Calculated densities of states near the Fermi level of crystals that contain zirconium

For 14 crystals that contain zirconium, the densities of states near the Fermi level were computed with revPBE, using SIESTA. The results are given in the table. Structural relaxation was done beforehand with PBE. The mean atomic mass in the table is not a result of the calculations. It follows directly from the formula.

| crystal | structure | mean atomic mass (u) | DOS within 0.2 eV of the Fermi level (states/eV per atom) |
|---|---|---|---|
| Zr2TiVC4 | Pmmm | 41.16 | 0.32 |
| ZrTiN2 | Pmmn | 41.78 | 0.33 |
| ZrTiSi2 | Pmn2_1 | 48.82 | 0.30 |
| ZrHfN2 | P-6m2 | 74.43 | 0.28 |
| ZrMoTe8 | P422 | 120.80 | 0.32 |
| ZrNi | Cmcm | 74.96 | 0.70 |
| ZrTiSi2 | Pmm2 | 48.82 | 0.52 |
| ZrHfN2 | C2/m | 74.43 | 0.31 |
| ZrTi3N4 | Cmmm | 36.36 | 0.42 |
| BaZrTe3 | P6_3/mmc | 122.27 | 0.39 |
| Zr2HfTi2N5 | I4/mmm | 52.67 | 0.41 |
| ZrHfNi6 | P-6m2 | 77.73 | 0.26 |
| ZrHf3N4 | Cmmm | 85.34 | 0.30 |
| Zr3Al | Cu3Au type | 75.16 | 0.72 |

Looking at the density of states near the Fermi level column, the largest value is 0.72 states/eV per atom for Zr3Al and the smallest is 0.26 states/eV per atom for ZrHfNi6. For this set of crystals, the density of states near the Fermi level does not follow the mean atomic mass in any obvious way.